# Table: maximum zone-centre phonon frequency without LO shift, minimum optical phonon frequency, elastic constant C44 and density of states near the Fermi level of crystals that contain nickel

This table covers 7 crystals that contain nickel. It shows maximum zone-centre phonon frequency without LO shift, minimum optical phonon frequency, elastic constant C44 and density of states near the Fermi level. These were computed with PBEsol, using the unnamed code.

```
crystal             max. phonon at Γ, no LO shift (cm⁻¹)  min. optical phonon at Γ (cm⁻¹)  C44 (GPa)  DOS within 0.2 eV of the Fermi level (states/eV per atom)
NiSi2 (fluorite)                                   330.9                            310.3      76.15                                                       0.30
AlNi2W (Heusler)                                   309.9                            152.4     115.50                                                       0.64
InNiCu2 (F-43m)                                    217.6                            151.7      80.93                                                       0.42
NbAl3Ni2 (P4/mmm)                                  361.0                            128.2     125.06                                                       0.40
Al4Ni3Ru (P4/mmm)                                  423.2                            156.1     130.77                                                       0.36
TaAlCoNi (P4mm)                                    339.5                            141.4     135.14                                                       0.64
Sr2NiCuAs2 (P-6m2)                                 233.9                             77.1      37.06                                                       0.47
```

There is a tendency here. A higher elastic constant C44 mostly means a higher maximum zone-centre phonon frequency without LO shift. AlNi2W and NiSi2 are one exception. The elastic constant C44 of AlNi2W is higher (115.50 GPa against 76.15 GPa). But its maximum zone-centre phonon frequency without LO shift is lower (309.9 cm⁻¹ against 330.9 cm⁻¹). TaAlCoNi has the highest elastic constant C44, at 135.14 GPa. Sr2NiCuAs2 has the lowest, at 37.06 GPa.